Below are formation energy and volume per atom of 9 crystals that contain hafnium. All values come from PBEsol calculations run in VASP.

| crystal | structure | formation energy (eV/atom) | volume per atom (Å³) |
|---|---|---|---|
| HfV5CN5 | P3m1 | -1.1494 | 9.034 |
| HfV2C3 | P-3m1 | -0.6205 | 9.864 |
| Hf2NbN3 | Cmcm | -1.7345 | 11.060 |
| Hf4Ta3C7 | C2/m | -0.9223 | 11.605 |
| Hf2TiWO8 | C222 | -2.9979 | 12.879 |
| Hf3Fe6Sn2C | P-3m1 | 0.0758 | 13.281 |
| BaSr2Hf3O9 | P-3m1 | -3.4884 | 13.915 |
| HfCoPtSi2 | Cmme | -0.8293 | 14.228 |
| CaHfPb2O6 | P4mm | -2.1607 | 14.547 |

Knowing the volume per atom of a crystal here says little about its formation energy.